Maximum atomic spin moment and outward shift of the neighbours of point defects in crystals that contain magnesium

The table below lists 9 point defects in crystals that contain magnesium. For each crystal it gives the maximum atomic spin moment and outward shift of the neighbours. All values were calculated with PBE in VASP.

| crystal | crystal structure | defect | max. spin moment of an atom (μB) | mean outward shift of neighbours (Å) |
|---|---|---|---|---|
| CaMgAsBr | Pmm2 | As vacancy, cell of 31 atoms | 0.0 | -0.295 |
| MgZn3O4 | Pmm2 | Zn vacancy (site 2 of 2), cell of 31 atoms | 0.3 | 0.211 |
| Mg3Zn4CdO8 | Pm | Mg vacancy (site 2 of 3), cell of 31 atoms | 0.3 | 0.323 |
| Mg4CdSe5 | R3m | Mg vacancy (site 3 of 4), cell of 29 atoms | 0.3 | 0.031 |
| MgZnO2 | P3m1 | Zn vacancy, −1% biaxial strain in the (0001) plane, cell of 35 atoms | 0.3 | 0.231 |
| MgZn2O3 | Cmc2_1 | Zn vacancy (site 1 of 2), cell of 23 atoms | 0.4 | 0.192 |
| MgO | wurtzite | Mg vacancy, +2.25% biaxial strain in the (0001) plane, cell of 35 atoms | 0.4 | 0.199 |
| MgGa2O4 | spinel | Ga vacancy, cell of 27 atoms | 0.4 | 0.214 |
| LiMgVO4 | Cmcm | Mg-on-Li antisite, cell of 28 atoms | 0.7 | -0.033 |

Let us start with the outward shift of the neighbours. The Mg vacancy in Mg3Zn4CdO8 has the largest outward shift of the neighbours in the table, at 0.323 Å. The As vacancy in CaMgAsBr has the smallest, at -0.295 Å. Sorting the crystals by outward shift of the neighbours does not sort them by maximum atomic spin moment. No clear link between the two appears here. The table contains 4 crystals that contain zinc. For these, the mean outward shift of the neighbours comes to 0.239 Å. For all others it comes to 0.023 Å.